## Computed density and mean nearest-neighbour distance for crystals of two elements

We calculated the density and mean nearest-neighbour distance of 17 crystals of two elements using PET-OMat-S as implemented in UPET 0.3.1. The table below collects the values. Unlike the other columns, the mean atomic mass required no calculation beyond the formula.

| crystal | structure | mean atomic mass (u) | density (g/cm³) | mean nearest-neighbour distance (Å) |
|---|---|---|---|---|
| Hf3Ge | Pm-3n | 152.03 | 12.556 | 2.80 |
| GdIn | CsCl type | 136.03 | 8.211 | 3.29 |
| TiSb2 | I4/mcm | 97.13 | 7.338 | 2.90 |
| GeSn | P3m1 | 95.67 | 5.262 | 2.65 |
| NiAg3 | Cmmm | 95.58 | 9.932 | 2.82 |
| Mn2Pd | P-3m1 | 72.10 | 8.228 | 2.68 |
| Ga3Ni5 | Cmmm | 62.83 | 8.780 | 2.47 |
| MoSi | Cmmm | 62.02 | 7.069 | 2.51 |
| Cr2As | P4/nmm | 59.64 | 7.414 | 2.46 |
| Si2Ge3 | R3m | 54.81 | 4.074 | 2.42 |
| Ti3Co | Cu3Au type | 50.63 | 5.521 | 2.78 |
| SnO2 | C2/m | 50.24 | 5.718 | 2.02 |
| Nb5N6 | P6_3/mcm | 49.87 | 7.269 | 2.17 |
| FeS | I-4m2 | 43.95 | 4.502 | 2.19 |
| Fe2N | Pbcn | 41.90 | 7.530 | 1.87 |
| Be2Fe | P6_3/mmc | 24.62 | 4.795 | 2.18 |
| LiC | rock salt | 9.48 | 1.637 | 2.13 |

The largest mean nearest-neighbour distance belonged to GdIn (3.29 Å), the smallest to Fe2N (1.87 Å). The mean nearest-neighbour distance and the mean atomic mass tended to go up together in this table. The tendency did not hold for Ti3Co and Ga3Ni5. Although Ti3Co had the larger mean nearest-neighbour distance, 2.78 Å against 2.47 Å, its mean atomic mass was lower (50.63 u against 62.83 u). The comparison of Be2Fe with SnO2 turned up a further case. The mean nearest-neighbour distance of Be2Fe was larger (2.18 Å versus 2.02 Å), and yet the mean atomic mass of Be2Fe was lower (24.62 u versus 50.24 u). Hf3Ge and Ti3Co had nearly the same mean nearest-neighbour distance, 2.80 Å and 2.78 Å, but clearly different mean atomic masses: 152.03 u and 50.63 u.